**Band gap and formation energy across a set of crystals of space group Pnma**

For 14 crystals of space group Pnma I calculated the band gap and formation energy with PBE, using VASP 6.6.1. The results are in the table. The mean atomic mass did not need a calculation and simply followed from the chemical formula.

| crystal | mean atomic mass (u) | band gap (eV) | formation energy (eV/atom) |
|---|---|---|---|
| BaF2 | 58 | 6.82 | −3.8283 |
| LaF3 | 49 | 6.31 | −4.1701 |
| Li3NO4 | 12 | 5.36 | −1.2590 |
| NaCaAsO4 | 29 | 3.68 | −2.1130 |
| ZnAl2O4 | 26 | 3.17 | −2.4782 |
| AlGaO3 | 29 | 2.45 | −2.2390 |
| ZnSeO4 | 35 | 2.12 | −0.8952 |
| CdSbS2Cl | 67 | 1.63 | −0.5829 |
| HgSbS2Cl | 84 | 1.00 | −0.3402 |
| Mo3C2 | 62 | 0.00 | −0.0686 |
| Ir2O3 | 86 | 0.00 | −0.1682 |
| VSO5 | 23 | 0.00 | −1.7514 |
| VAs | 63 | 0.00 | −0.5006 |
| CdCoO3 | 44 | 0.00 | −0.8354 |

Crystals with a higher formation energy mostly had a smaller band gap. One exception was CdSbS2Cl: its formation energy was higher than that of VSO5 (−0.5829 eV/atom against −1.7514 eV/atom), yet its band gap was larger (1.63 eV against 0.00 eV).